# Maximum zone-centre phonon frequency without LO shift, minimum optical phonon frequency and band gap for a set of crystals that contain carbon

GPAW 26.7.0 was used to compute the maximum zone-centre phonon frequency without LO shift, minimum optical phonon frequency and band gap of 6 crystals that contain carbon with PBEsol. The table collects the results.

```
crystal           max. phonon at Γ, no LO shift (cm⁻¹)  min. optical phonon at Γ (cm⁻¹)  band gap (eV)
W2GeC (P6_3/mmc)                                   645                               55          0.000
WMoSiC (P3m1)                                      618                              169          0.000
ZrTiCN (P4/mmm)                                    642                              250          0.000
VAlC2 (R3m)                                        814                              204          0.838
HfSiC2 (R3m)                                       781                              124          1.173
GeC (P3m1)                                         783                              101          1.768
```

Sort the crystals by band gap, and the maximum zone-centre phonon frequency without LO shift mostly climbs along with it. Not every crystal fits. HfSiC2 has a larger band gap than VAlC2, 1.173 eV against 0.838 eV. Yet its maximum zone-centre phonon frequency without LO shift is lower, 781 cm⁻¹ against 814 cm⁻¹. With PBEsol, calculated band gaps usually come out below the measured ones.